## Work function and density of states near the Fermi level of films with (100) faces

This table gathers calculated values of the work function and density of states near the Fermi level for 13 films with (100) faces. All of them come from WC calculations run in GPAW 26.7.0. These calculations start from structures relaxed in a preceding step with PBE.

| crystal | crystal structure | film | work function (eV) | DOS within 0.2 eV of the Fermi level (states/eV per atom) |
|---|---|---|---|---|
| Pd2Pt2Ru(100) | – | 8 Å, Ru at the surface | 5.0 | 1.6 |
| NbMo(100) | Cmmm | 11.3 Å | 3.8 | 1.3 |
| IrMo(100) | Pmma | 13.4 Å | 4.9 | 0.8 |
| WAs2(100) | C2/m | 8.0 Å | 4.7 | 0.7 |
| LiCoAs(100) | P4/nmm | 9.4 Å | 4.2 | 0.6 |
| Rh3Ge2As(100) | – | 9 Å, As at the surface | 4.8 | 0.6 |
| AlWBi(100) | I4mm | 8.8 Å | 3.9 | 0.6 |
| NiIrSiGe(100) | Pmn2_1 | 7.1 Å | 4.8 | 0.5 |
| WSi2(100) | I4/mmm | 9.7 Å | 5.0 | 0.5 |
| TiNbO4(100) | Cmmm | 10.0 Å | 5.1 | 0.5 |
| NiCu6(100) | C2/m | 8.4 Å | 4.7 | 0.4 |
| Al3Ag(100) | – | 10 Å, Al at the surface | 4.1 | 0.3 |
| WMoSi4(100) | C2/m | 15.8 Å | 4.5 | 0.3 |

The values for work function and density of states near the Fermi level appear unrelated in this table.